A table of effective electron mass and minimum direct gap for crystals of space group C2/m

For 6 crystals of space group C2/m, the effective electron mass and minimum direct gap were computed with PBE+D3(BJ) in SIESTA 5.4.2, and the results appear in the table. The structures used here had first been relaxed with PBEsol. The average atomic mass came from the formula alone, not from the calculations.

| crystal | mean atomic mass (u) | electron mass (mₑ) | minimum direct gap (eV) |
|---|---|---|---|
| ZnSnO3 | 46.4 | 0.169 | 0.8 |
| SiGe3O8 | 31.2 | 0.281 | 2.0 |
| Al4SnO8 | 27.3 | 0.410 | 3.5 |
| Ga2O3 | 37.5 | 0.230 | 2.2 |
| Al2O3 | 20.4 | 0.384 | 4.9 |
| In2O3 | 55.5 | 0.150 | 0.9 |

The minimum direct gap and the mean atomic mass tended to move in opposite directions in this table. Not every pair followed this tendency. Ga2O3 had the larger minimum direct gap (2.2 eV against 2.0 eV for SiGe3O8), yet its mean atomic mass was higher: 37.5 u against 31.2 u. Along the series Al2O3 4.9 eV, Ga2O3 2.2 eV, In2O3 0.9 eV, in which one element moved down a group of the periodic table, the minimum direct gap fell at every step.